# Table of density and volume per atom for crystals of space group Cm

Calculations with PET-OMAD-S in UPET gave the density and volume per atom shown here for 15 crystals of space group Cm. Unlike the other quantities, the mean atomic mass requires no calculation beyond the formula.

```
crystal	density (g/cm³)	mean atomic mass (u)	volume per atom (Å³)
InB5Sb5As	6.14	71.0	19.2
Si5Sn3	4.14	62.1	24.9
AlGa2Sb2As	5.04	80.8	26.6
Y3Sc2In3N8	6.56	50.8	12.9
Ti4Al3Mo	4.85	46.0	15.8
Al5InAs6	4.09	58.3	23.7
Ge2Sb2Se5	5.74	87.1	25.2
Al7BN8	3.27	19.5	9.9
AlGaIn2P4	4.12	56.3	22.7
In6SbP5	4.99	80.5	26.8
GeSn	5.55	95.7	28.6
Al2In6Sb7As	5.38	104.4	32.2
Cd4TeSe2S	5.57	95.9	28.6
MgCd7Te5Se3	5.53	105.4	31.6
LiAsSe2	4.85	60.0	20.5
```

The largest volume per atom in the table belongs to Al2In6Sb7As (32.2 Å³), the smallest volume per atom to Al7BN8 (9.9 Å³). Where the volume per atom is larger, the mean atomic mass is mostly higher as well. An exception is Al5InAs6: its volume per atom is larger than that of InB5Sb5As (23.7 Å³ against 19.2 Å³), but its mean atomic mass is lower (58.3 u against 71.0 u).